### Crystals that contain manganese compared by maximum zone-centre phonon frequency without LO shift, transverse speed of sound and elastic constant C13

The table lists the maximum zone-centre phonon frequency without LO shift, transverse speed of sound and elastic constant C13 of 15 crystals that contain manganese, all calculated with MACE-MPA-0 in MACE.

```
crystal        structure  max. phonon at Γ, no LO shift (cm⁻¹)  transverse speed of sound (km/s)  C13 (GPa)
CsMn2B2           I4/mmm                                599.06                               2.4       9.49
MnNiF6               R-3                                585.04                               3.3      25.46
Li2Ta3MnO8           R3m                                705.08                               2.0      49.91
MnCdSn2O6             R3                                578.16                               2.7      87.16
TiMn3O6               R3                                592.89                               3.4     105.47
TiMn2SnO6             R3                                679.27                               3.5     107.91
Mn2ZnAl           P4/mmm                                303.63                               3.4     113.51
Mn2Ni3Au3          P-4m2                                227.70                               2.0     120.30
MnCoRh6            P-6m2                                227.12                               3.0     122.83
MnAl2Mo3            P4mm                                312.55                               3.1     136.52
Mn2Fe3Ni4Pt         P4mm                                240.35                               2.7     143.50
Ti2MnAl2FePt2      P-4m2                                307.97                               2.5     149.50
MnFe2Co2Ni7        P-4m2                                261.42                               3.4     150.83
MnW3                R-3m                                213.31                               2.7     208.80
NbMnC2          P6_3/mmc                                497.00                               4.0     209.23
```

We find the highest maximum zone-centre phonon frequency without LO shift for Li2Ta3MnO8, at 705.08 cm⁻¹, and the lowest maximum zone-centre phonon frequency without LO shift for MnW3, at 213.31 cm⁻¹. On the whole, the crystals with the higher maximum zone-centre phonon frequency without LO shift have the lower elastic constant C13.

NbMnC2 and Mn2Ni3Au3 break the tendency. The maximum zone-centre phonon frequency without LO shift is higher for NbMnC2 (497.00 cm⁻¹, against 227.70 cm⁻¹), while the elastic constant C13 is higher for NbMnC2 (209.23 GPa, against 120.30 GPa). On average, the maximum zone-centre phonon frequency without LO shift is 638.85 cm⁻¹ for the 4 crystals that contain oxygen and 343.20 cm⁻¹ for the others.